**Calculated Fermi velocities for crystals of space group Fm-3m**

We calculate the Fermi velocities of 13 crystals of space group Fm-3m with r2SCAN, running VASP, and collect the results in this table. The crystal structures come from an earlier relaxation with PBEsol. The mean atomic mass column needs only the formula of each crystal, not a calculation.

```
crystal  mean Fermi velocity (×10⁵ m/s)  mean atomic mass (u)
Li3Ge                              7.78                 23.36
Mn3Si                              2.85                 48.22
AlFe3                              3.11                 48.63
Fe3Si                              4.21                 48.91
Ti3Ga                              2.87                 53.33
AlCu3                             12.32                 54.41
Fe3Ni                              3.37                 56.56
FeNi3                              2.68                 57.98
Ni3Pd                              3.63                 70.62
GaRu3                              2.58                 93.23
CsRb3                              5.82                 97.33
In3Ge                             12.57                104.27
GaOs3                              2.90                160.10
```

The mean atomic mass and the Fermi velocity show no clear relation in this table.